Data set: effective hole mass and minimum direct gap of crystals of four elements

We calculate the effective hole mass and minimum direct gap of 7 crystals of four elements with PBEsol+D3(BJ), running GPAW, and collect the results in this table. Before these calculations, we relax all crystal structures with PBE. The formula alone fixes the mean atomic mass, so this column is not a calculated result.

```
crystal             hole mass (mₑ)  mean atomic mass (u)  minimum direct gap (eV)
AlGaIn2O6 (P-6m2)              1.8                 42.23                    1.836
Al5GaAs4P2 (Cm)                0.2                 47.19                    1.579
Au2AsPO8 (C2)                  2.5                 52.32                    1.662
Zn5CdSe2S4 (P3m1)              0.3                 60.46                    1.159
AlIn2As2P (Cm)                 0.1                 72.91                    0.399
AlGa2InSe6 (Cm)                0.8                 75.51                    0.406
Cs2GePbI6 (P4/mmm)             0.1                130.71                    0.798
```

As a rule, though not without exceptions, the effective hole mass is larger where the minimum direct gap is larger. Al5GaAs4P2 breaks the pattern relative to AlGa2InSe6. Its minimum direct gap is larger (1.579 eV against 0.406 eV), while its effective hole mass is smaller (0.2 mₑ against 0.8 mₑ).